# Crystals that contain zinc: calculated band gaps

For 14 crystals that contain zinc, the band gaps given below were obtained from PBEsol calculations performed with VASP 6.6.1. Only the mean atomic mass is taken directly from the formula rather than from the calculations.

| crystal | mean atomic mass (u) | band gap (eV) |
|---|---|---|
| ZnS (R3m) | 48.7 | 2.14 |
| Zn2AsP3 (P-3m1) | 49.8 | 0.00 |
| ZnBrF (R3m) | 54.8 | 1.60 |
| ZnCd7S8 (P3m1) | 69.3 | 1.13 |
| ZnS (P3m1) | 48.7 | 2.11 |
| Mg7ZnS8 (P1) | 30.7 | 3.52 |
| ZnAu (CsCl type) | 131.2 | 0.00 |
| ZnS (Pnma) | 48.7 | 2.24 |
| Zn4Si4As7F (P1) | 57.3 | 0.00 |
| ZnS (wurtzite) | 48.7 | 2.16 |
| ZnSe (I-4m2) | 72.2 | 1.19 |
| ZnBi3 (Cu3Au type) | 173.1 | 0.00 |
| Zn7CdSe8 (F-43m) | 75.1 | 1.07 |
| Zn3In2Au3 (P1) | 127.1 | 0.00 |

As a rule, though not without exceptions, crystals whose mean atomic mass is higher have a smaller band gap. An exception is ZnSe: its mean atomic mass (72.2 u) is higher than that of Zn2AsP3 (49.8 u), yet its band gap (1.19 eV) is larger than that of Zn2AsP3 (0.00 eV). As is common for PBEsol, the calculated band gaps are expected to fall below the measured values.